# Calculated substitution energy, maximum gap near the Fermi level and maximum atomic spin moment of point defects in crystals that contain germanium

This table contains 6 point defects in crystals that contain germanium. For each, the substitution energy, maximum gap near the Fermi level and maximum atomic spin moment were calculated with PBE in Quantum ESPRESSO.

```
crystal     crystal structure                                                            defect  substitution energy (eV)  max. gap near the Fermi level (eV)  max. spin moment of an atom (μB)
Ge3N4                   Fd-3m                                        In-doped, cell of 28 atoms                     2.062                                1.42                             0.097
Ge2Se3S                    C2  P-doped, +2% biaxial strain in the (100) plane, cell of 36 atoms                     1.526                                1.11                             0.371
Si3GeO8                    C2                                        Ga-doped, cell of 24 atoms                     5.729                                4.31                             0.125
Si3GeSn2N8               Imm2                                         B-doped, cell of 28 atoms                     2.519                                1.08                             0.218
SiGeN2O                    Cm                                        Ga-doped, cell of 30 atoms                     3.989                                3.11                             0.159
Mg2GeSnO6                  R3                                        In-doped, cell of 40 atoms                     2.116                                2.35                             0.143
```

In the table, the maximum gap near the Fermi level of Ga-doped Si3GeO8 (4.31 eV) is the largest, and that of B-doped Si3GeSn2N8 (1.08 eV) the smallest. Ordering the crystals by maximum gap near the Fermi level shows that the substitution energy is generally higher where the maximum gap near the Fermi level is larger. The tendency does not hold for In-doped Ge3N4 compared with B-doped Si3GeSn2N8. Although the maximum gap near the Fermi level of In-doped Ge3N4 is larger, at 1.42 eV against 1.08 eV, its substitution energy of 2.062 eV is lower than the 2.519 eV of B-doped Si3GeSn2N8. For the 3 crystals that contain oxygen, the mean maximum gap near the Fermi level is 3.26 eV. The remaining entries average 1.20 eV. All defects carry no charge. Their energies refer to exchange of atoms with the pure elements.